Below are the maximum gap near the Fermi level and maximum atomic spin moment for 6 point defects in crystals that contain gallium. I computed every value with PBEsol0 in VASP. The structures are not relaxed at this level. I took them from a PBE relaxation done beforehand.

| crystal | crystal structure | defect | max. gap near the Fermi level (eV) | max. spin moment of an atom (μB) |
|---|---|---|---|---|
| GaB3P4 | P-43m | P vacancy, cell of 31 atoms | 0.385 | 0.12 |
| La3Mg3Ga2Tl | P3 | La-on-Mg antisite, cell of 27 atoms | 1.226 | 0.17 |
| ScGaCu2O4 | P-3m1 | Cu vacancy, cell of 31 atoms | 1.783 | 0.24 |
| GaAl3N4 | Pmc2_1 | Zn-doped, cell of 32 atoms | 3.535 | 0.29 |
| GaIn2N3 | P3m1 | In vacancy (site 3 of 4), cell of 35 atoms | 1.358 | 0.54 |
| AlGaO3 | Cm | Ga vacancy (6-fold site), cell of 29 atoms | 3.332 | 0.68 |

Zn-doped GaAl3N4 has the largest maximum gap near the Fermi level in the table (3.535 eV), and the P vacancy in GaB3P4 has the smallest maximum gap near the Fermi level (0.385 eV). Crystals with a larger maximum gap near the Fermi level mostly have a larger maximum atomic spin moment as well, though not in every case. One exception is the Cu vacancy in ScGaCu2O4: its maximum gap near the Fermi level is larger than that of the In vacancy in GaIn2N3 (1.783 eV against 1.358 eV), yet its maximum atomic spin moment is smaller (0.24 μB against 0.54 μB).